## Crystals of two elements: maximum atomic spin moment, degree of spin polarisation near the Fermi level and density of states near the Fermi level

The table below lists the maximum atomic spin moment, degree of spin polarisation near the Fermi level and density of states near the Fermi level of 10 crystals of two elements, all calculated with LDA in GPAW. These runs start from structures that PBEsol had already relaxed.

| crystal | max. spin moment of an atom (μB) | degree of spin polarisation (%) | DOS within 0.2 eV of the Fermi level (states/eV per atom) |
|---|---|---|---|
| NiPd (P-3m1) | 0.791 | 72.3 | 1.99 |
| Mn3Ge (Cu3Au type) | 1.562 | 66.3 | 1.16 |
| CoNi3 (Cu3Au type) | 1.631 | 78.4 | 1.51 |
| Co5Pd (P4/mmm) | 1.675 | 69.5 | 1.15 |
| Co5Rh (C2/m) | 1.682 | 30.9 | 1.46 |
| Co3Pt2 (C2/m) | 1.714 | 54.5 | 1.04 |
| CrGe (zinc blende) | 2.079 | 27.6 | 0.55 |
| FeCo3 (Pmmm) | 2.258 | 25.7 | 1.28 |
| FeNi3 (Cu3Au type) | 2.718 | 58.4 | 0.77 |
| CrTe (NiAs type) | 2.919 | 35.6 | 0.77 |

Maximum atomic spin moment and density of states near the Fermi level tend to move in opposite directions here. The crystals with a larger maximum atomic spin moment mostly show a lower density of states near the Fermi level. Co5Rh and Mn3Ge go against this. Co5Rh has the larger maximum atomic spin moment of the two (1.682 μB against 1.562 μB), yet its density of states near the Fermi level is higher: 1.46 states/eV per atom against 1.16 states/eV per atom. 3 of the crystals contain nickel. Their density of states near the Fermi level averages 1.42 states/eV per atom, while the others come to 1.06 states/eV per atom.